# Crystals that contain magnesium: volumes per atom

The table below lists the volumes per atom of 8 crystals that contain magnesium, calculated with SevenNet-l3i5 in SevenNet. The mean atomic mass is included for comparison. It follows from the formula and was not calculated.

```
crystal,structure,volume per atom (Å³),mean atomic mass (u)
MgGeO3,I4/mcm,9.901,28.99
MgCrPCl,Pmm2,22.915,35.68
MgTi2O5,Cmcm,11.689,25.00
MgAlInO4,R3m,11.540,32.87
Mg2Sn,antifluorite,26.355,55.77
MgV2O4,spinel,11.154,27.17
Mg4SnTe2S3,I4mm,22.991,56.73
Mg2ZrTiO6,P4/mcc,11.819,28.37
```

Among these crystals, Mg2Sn has the largest volume per atom, at 26.355 Å³, and MgGeO3 the smallest, at 9.901 Å³. Crystals with a larger volume per atom mostly also have a higher mean atomic mass.

For MgTi2O5 (volume per atom 11.689 Å³, mean atomic mass 25.00 u) and MgGeO3 (volume per atom 9.901 Å³, mean atomic mass 28.99 u), the tendency fails: the larger volume per atom belongs to MgTi2O5, yet its mean atomic mass is lower. With volumes per atom of 22.915 Å³ and 22.991 Å³, MgCrPCl and Mg4SnTe2S3 are almost alike in this respect, yet their mean atomic masses of 35.68 u and 56.73 u are clearly apart. For the 5 crystals in the table that contain oxygen, the mean volume per atom comes to 11.221 Å³. The remaining crystals have a mean of 24.087 Å³.

These results do not establish that every crystal listed can be made. Some of them are known only from calculations.